The table below lists surface energy, electron affinity and minimum direct gap for 13 films with (11-20) faces. All values were calculated with PBEsol in Quantum ESPRESSO.

| crystal | crystal structure | film | surface energy (J/m²) | electron affinity (eV) | minimum direct gap (eV) |
|---|---|---|---|---|---|
| Ca3SeS2(11-20) | P-6m2 | 6.0 Å | 0.885 | 2.53 | 1.9 |
| SrZn2SbAs(11-20) | P3m1 | 4.3 Å | 0.510 | 2.85 | 1.4 |
| Zn2TeSe(11-20) | P3m1 | 8.3 Å | 0.270 | 3.58 | 1.9 |
| Zn3SeS2(11-20) | P3m1 | 7.7 Å | 0.457 | 3.66 | 2.3 |
| LiScS2(11-20) | P-6m2 | 13.0 Å | 0.427 | 3.71 | 1.4 |
| ZnAlAsSe(11-20) | R3m | 8.0 Å | 0.598 | 3.84 | 1.9 |
| Hg5Se2S3(11-20) | R3m | 4.2 Å | 0.150 | 4.13 | 1.3 |
| Al3In2AsP4(11-20) | R3m | 8.0 Å | 0.777 | 4.22 | 1.6 |
| MgHgO2(11-20) | P3m1 | 5.1 Å | 0.664 | 4.23 | 1.7 |
| Al3Ga2As5(11-20) | R3m | 8.0 Å | 0.750 | 4.24 | 1.4 |
| In3As2N(11-20) | P3m1 | 6.0 Å | 0.466 | 4.53 | 0.6 |
| Zn3CdO4(11-20) | P3m1 | 4.9 Å | 0.915 | 4.61 | 1.3 |
| In2AsP(11-20) | R3m | 6.3 Å | 0.644 | 4.62 | 0.8 |

The electron affinity of In2AsP(11-20) is the largest in the set (4.62 eV). The electron affinity of Ca3SeS2(11-20) is the smallest (2.53 eV). Crystals with a larger electron affinity mostly have a smaller minimum direct gap. ZnAlAsSe(11-20) and SrZn2SbAs(11-20) do not fit. With 3.84 eV against 2.85 eV, ZnAlAsSe(11-20) has the larger electron affinity. Its minimum direct gap, 1.9 eV, is nonetheless larger than that of SrZn2SbAs(11-20), 1.4 eV.